The minimum optical phonon frequency and density given here for 10 crystals of space group P-62m that contain sulfur were calculated, with PET-OMAD-S as the method and UPET 0.3.1 as the code.

```
crystal     min. optical phonon at Γ (cm⁻¹)  density (g/cm³)
Nb3Au2TeS6                           −32.40            7.373
Ti3P2S3                              −39.33            3.874
Re3P2S3                               74.22           10.219
Na2Nb3TeS6                            19.28            4.381
Re3As2S3                              78.03           10.606
Hf3As2S3                              67.62            8.177
Re3Sb2S3                              88.53           10.528
Lu3CuTe2S3                            21.31            4.960
Hf3S3N2                             −161.58            8.929
Al3CuTe2S3                           −53.29            3.369
```

In most cases, the crystal with the higher density also has the higher minimum optical phonon frequency. Compare Hf3S3N2 and Na2Nb3TeS6: Hf3S3N2 has a higher density, 8.929 g/cm³ against 4.381 g/cm³, and still its minimum optical phonon frequency of −161.58 cm⁻¹ is lower than the 19.28 cm⁻¹ of Na2Nb3TeS6. The highest density belongs to Re3As2S3, at 10.606 g/cm³. The lowest belongs to Al3CuTe2S3, at 3.369 g/cm³. When checking the phonon table, keep in mind that imaginary frequencies are printed with a minus sign. Finding one shows that the structure is not stable in this form.